The table below lists the maximum shift of a host atom and outward shift of the neighbours of 9 point defects in crystals that contain silicon. I calculated all values with PBEsol in GPAW 26.7.0.

| crystal | crystal structure | defect | max. shift of a host atom (Å) | mean outward shift of neighbours (Å) |
|---|---|---|---|---|
| SiGeO4 | P2_1/c | Ge-on-Si antisite, cell of 36 atoms | 0.086 | 0.071 |
| SiGe4Sn | Imm2 | Ge-on-Si antisite, cell of 30 atoms | 0.039 | 0.038 |
| Si5Ge3 | P-43m | Si-on-Ge antisite, cell of 32 atoms | 0.039 | −0.039 |
| SiGe2 | P3m1 | Si vacancy (site 2 of 2), +4.5% biaxial strain in the (0001) plane, cell of 23 atoms | 0.641 | −0.158 |
| SiGe7 | R3m | Ge vacancy (site 2 of 3), +1.6% biaxial strain in the (111) plane, cell of 31 atoms | 0.406 | −0.189 |
| SiGe | P-3m1 | Ge vacancy (next to 1 Ge and 3 Si), −1.2% biaxial strain in the (0001) plane, cell of 31 atoms | 0.644 | −0.286 |
| Si4Ge | R3m | Si vacancy (site 3 of 8), cell of 29 atoms | 0.355 | −0.335 |
| SiGe3 | P-4m2 | Ge vacancy (next to 2 Ge and 2 Si), cell of 31 atoms | 0.482 | −0.377 |
| Si5Sn | P2_1/m | Sn vacancy, cell of 23 atoms | 0.687 | −0.566 |

As a rule of thumb, the outward shift of the neighbours and the maximum shift of a host atom pull in opposite directions here: where the outward shift of the neighbours is larger, the maximum shift of a host atom tends to be smaller. The Si vacancy in SiGe2 and the Si vacancy in Si4Ge break the pattern. With −0.158 Å, the Si vacancy in SiGe2 has the larger outward shift of the neighbours (against −0.335 Å for the Si vacancy in Si4Ge), while its maximum shift of a host atom of 0.641 Å is larger than the 0.355 Å of the Si vacancy in Si4Ge. Likewise, the Ge vacancy in SiGe has a larger outward shift of the neighbours than the Ge vacancy in SiGe3 (−0.286 Å and −0.377 Å), while the maximum shift of a host atom of the Ge vacancy in SiGe, 0.644 Å, is larger than the 0.482 Å of the Ge vacancy in SiGe3.